## A table of volume per atom and net spin moment per atom for crystals that contain vanadium

We calculated the volume per atom and net spin moment per atom of 12 crystals that contain vanadium with PBE+U, using VASP 6.6.1, and list them in the table.

| crystal | structure | volume per atom (Å³) | net moment per atom (μB) |
|---|---|---|---|
| Cs2V2O3F2 | C2/m | 21.9 | 0.000 |
| Ta3NbV4O20 | Pm | 17.1 | 0.000 |
| V2Cu3O8 | P-1 | 14.4 | 0.000 |
| CaV4O9 | P4/n | 13.2 | 0.286 |
| BaV2AgF11 | I4/m | 12.8 | 0.133 |
| NbV3O8 | Cm | 12.8 | 0.333 |
| Na2YV5O15 | Cmmm | 11.7 | 0.000 |
| LiScVO4 | Imma | 11.4 | 0.000 |
| TaVMn3O9 | P2_1 | 11.4 | 0.929 |
| V2CrFe3O8 | R-3m | 11.3 | 1.286 |
| V7BiO12 | Cm | 11.2 | 0.700 |
| Li3V3NiO8 | C2 | 9.9 | 0.400 |

- The comparison of LiScVO4 with V2CrFe3O8 shows that a similar volume per atom (11.4 Å³ and 11.3 Å³) does not imply a similar net spin moment per atom (0.000 μB and 1.286 μB).
- Crystals with a larger volume per atom tend to have a smaller net spin moment per atom.
- Not every pair fits, however. Compared with LiScVO4, CaV4O9 has the larger volume per atom, 13.2 Å³ against 11.4 Å³, and still its net spin moment per atom of 0.286 μB is larger than the 0.000 μB of LiScVO4.
- Another counterexample follows from comparing TaVMn3O9 with Li3V3NiO8. Although the volume per atom of TaVMn3O9 is larger (11.4 Å³ against 9.9 Å³), the net spin moment per atom of TaVMn3O9 is larger, with 0.929 μB compared with 0.400 μB for Li3V3NiO8.